Each of the 17 crystals of space group P3m1 that contain sulfur in the table was calculated with LDA in GPAW 26.7.0, and the columns give the resulting mean nearest-neighbour distance and minimum direct gap.

```
crystal     mean nearest-neighbour distance (Å)  minimum direct gap (eV)
Ge3TeSeS                                 2.6736                     0.29
GaInSeS                                  2.4740                     0.49
Cd3SeS2                                  2.5049                     0.58
Cd8SeS7                                  2.4950                     0.61
MgCdHgS3                                 2.4611                     0.69
Ga2SeS                                   2.3853                     1.10
ZrSeS                                    2.5687                     1.11
Sn3SeS5                                  2.5747                     1.16
WMoSeS3                                  2.4029                     1.22
Mg4TeSeS2                                2.4891                     1.38
Zn2SeS                                   2.3267                     1.47
W2SeS3                                   2.4062                     1.51
Zn3CdS4                                  2.3090                     1.52
Zn3SeS2                                  2.3044                     1.57
Mg2Zn2SeS3                               2.3376                     1.83
Al2SeS                                   2.3649                     2.27
Mg8SeS7                                  2.4270                     2.70
```

As a tendency, minimum direct gap and mean nearest-neighbour distance move in opposite directions across these crystals. Compare Mg8SeS7 and Zn2SeS: the minimum direct gap is 2.70 eV for Mg8SeS7 and 1.47 eV for Zn2SeS, yet the mean nearest-neighbour distance of Mg8SeS7, 2.4270 Å, is larger than that of Zn2SeS, 2.3267 Å. The mean nearest-neighbour distance ranges from 2.3044 Å for Zn3SeS2 to 2.6736 Å for Ge3TeSeS.